# Results for crystals of space group R-3m: elastic constant C11, band gap, Young's modulus and elastic constant C12

The table lists the elastic constant C11, band gap, Young's modulus and elastic constant C12 of 16 crystals of space group R-3m, calculated with PBEsol in VASP 6.6.1.

```
crystal,C11 (GPa),band gap (eV),Young's modulus (GPa),C12 (GPa)
NiRu,506,0.0,368,212
Ti2CO,437,0.0,363,145
Y3GaN4,301,0.6,190,136
Ga4C3,324,0.2,250,108
ScInCu2O4,196,0.7,114,75
Al2AsP,161,0.0,126,64
RbLaO2,158,3.3,94,57
Cs2ZnS2O6,109,3.9,49,53
CdPb3S4,97,0.5,71,49
NaAgF2,69,1.3,13,44
BaTiF6,99,4.5,67,44
Ba2CuBrO2,72,2.2,40,40
NaGaSe2,96,0.5,68,39
AlAgS2,115,1.6,60,36
KLaS2,85,2.5,60,26
Rb4HgP2,28,0.8,20,10
```

There is a general trend in the table. When the band gap is larger, the Young's modulus is in most cases lower. The trend does not hold for BaTiF6 and NaAgF2. Although BaTiF6 has the larger band gap, 4.5 eV compared with 1.3 eV, its Young's modulus of 67 GPa is higher than that of NaAgF2, 13 GPa.